This exercise uses calculated data for 15 films that contain aluminium. The table gives mean nearest-neighbour distance and surface energy, obtained with PET-OMat-S in UPET 0.3.1.

| crystal | crystal structure | film | mean nearest-neighbour distance (Å) | surface energy (J/m²) |
|---|---|---|---|---|
| Al2Cu2Pt(001) | C2/m | 13.4 Å | 2.52 | 1.51 |
| AlCuAg2(010) | Cm | 7.4 Å | 2.58 | 1.14 |
| Al3CoNi2(010) | P2_1/m | 6.0 Å | 2.44 | 1.66 |
| TiAl3(100) | I4/mmm | 9.7 Å | 2.74 | 1.61 |
| TiTaAl4(100) | P2/m | 18.1 Å | 2.72 | 1.65 |
| Al2Ru(10-10) | CdI2 type | 14.8 Å | 2.53 | 1.52 |
| LiAlO2(11-20) | R-3m | 5.6 Å | 1.85 | 1.86 |
| Al3Co(11-20) | R-3m | 7.0 Å | 2.49 | 1.35 |
| Al2In3P5(11-20) | R3m | 8.1 Å | 2.45 | 0.62 |
| Al3Co2(100) | C2/m | 11.1 Å | 2.40 | 1.24 |
| Al4Co3(010) | Cm | 4.1 Å | 2.35 | 1.97 |
| Al4SbAsP2(010) | Cm | 8.1 Å | 2.41 | 0.64 |
| AlCoO3(0001) | R-3 | 8.6 Å | 1.82 | 1.49 |
| AlGa(100) | Aem2 | 9.1 Å | 2.66 | 0.65 |
| AlGa2As3(11-20) | P3m1 | 4.0 Å | 2.43 | 0.49 |

The mean nearest-neighbour distance ranges from 1.82 Å for AlCoO3(0001) to 2.74 Å for TiAl3(100). So TiAl3(100) has the largest value, and AlCoO3(0001) has the smallest. Now we compare the surface energy with the mean nearest-neighbour distance. In this table, no clear relation between them can be seen.